## Table of maximum atomic spin moment and band gap on the k-point mesh for crystals of four elements

I have now computed maximum atomic spin moment and band gap on the k-point mesh for 8 crystals of four elements with r2SCAN, running VASP, and the results are collected in the following table. For the structures I used geometries previously relaxed with PBE+U. A gap below 0.1 eV counts as zero. The column of mean atomic mass is derived from the formula of each crystal rather than calculated.

\begin{tabular}{lrrrr}
\hline
crystal & structure & max. spin moment of an atom (μB) & mean atomic mass (u) & gap on the k-point mesh (eV) \\
\hline
VTeO3F & P2\_1/m & 1.87 & 40.92 & 1.1 \\
Li8NiO5F & P6\_3 & 1.90 & 14.21 & 1.9 \\
Ba3VMn2O9 & R-3m & 3.31 & 47.79 & 0.0 \\
Cr2In6SnO8 & Immm & 3.65 & 61.15 & 0.0 \\
Rb2Fe3SnF12 & R-3m & 3.70 & 38.06 & 0.3 \\
Mn2Ni2Ir2O9 & P-3c1 & 3.96 & 50.38 & 0.0 \\
CdFe4NiO8 & R3m & 4.10 & 37.32 & 0.9 \\
Sr2MnSeO6 & C2/m & 4.35 & 40.51 & 0.2 \\
\hline
\end{tabular}

The mean atomic mass of VTeO3F, 40.92 u, is close to that of Sr2MnSeO6, 40.51 u. The band gap on the k-point mesh is not, since I get 1.1 eV and 0.2 eV. I see a general tendency for a higher mean atomic mass to go with a smaller band gap on the k-point mesh.

The trend does not hold for VTeO3F and Rb2Fe3SnF12. Although the mean atomic mass of VTeO3F is higher (40.92 u compared with 38.06 u), its band gap on the k-point mesh of 1.1 eV is larger than the 0.3 eV of Rb2Fe3SnF12. Among the crystals that contain fluorine, 3 in all, the band gap on the k-point mesh averages 1.1 eV, against 0.2 eV for the others.